Bulk modulus, mean nearest-neighbour distance and shear modulus in a set of crystals that contain zinc

The bulk modulus, mean nearest-neighbour distance and shear modulus shown here for 10 crystals that contain zinc were obtained by calculation, with MACE-MPA-0+D3(BJ) as the method and MACE 0.3.16 as the program.

| crystal | bulk modulus (GPa) | mean nearest-neighbour distance (Å) | shear modulus (GPa) |
|---|---|---|---|
| ZnCdGeO4 (Pmma) | 147.5 | 1.9641 | 54.8 |
| MgZnO2 (Cm) | 133.2 | 1.9718 | 42.2 |
| ZnSnO3 (C2/m) | 127.5 | 1.9734 | 45.0 |
| Mg3ZnSi2Ge2O12 (P1) | 119.4 | 1.7575 | 69.9 |
| ZnCdP2O7 (C2) | 118.7 | 1.6494 | 44.4 |
| ZnTe (P6_222) | 58.9 | 2.6746 | 26.8 |
| Zn4Si3GeSb8 (P-4) | 57.9 | 2.6013 | 17.9 |
| MgZn4Te5 (R3m) | 50.0 | 2.6623 | 17.6 |
| MgZn3CdTe5 (R3m) | 47.1 | 2.6846 | 15.7 |
| ZnCd3Te2Se2 (Cmm2) | 45.7 | 2.6030 | 13.7 |

If we compare the shear modulus with the mean nearest-neighbour distance, the one generally rises as the other falls, though not in every case. The tendency does not always hold. For ZnCdGeO4 the shear modulus is 54.8 GPa, for ZnCdP2O7 it is 44.4 GPa. The mean nearest-neighbour distance of ZnCdGeO4 is 1.9641 Å, which is larger than the 1.6494 Å of ZnCdP2O7.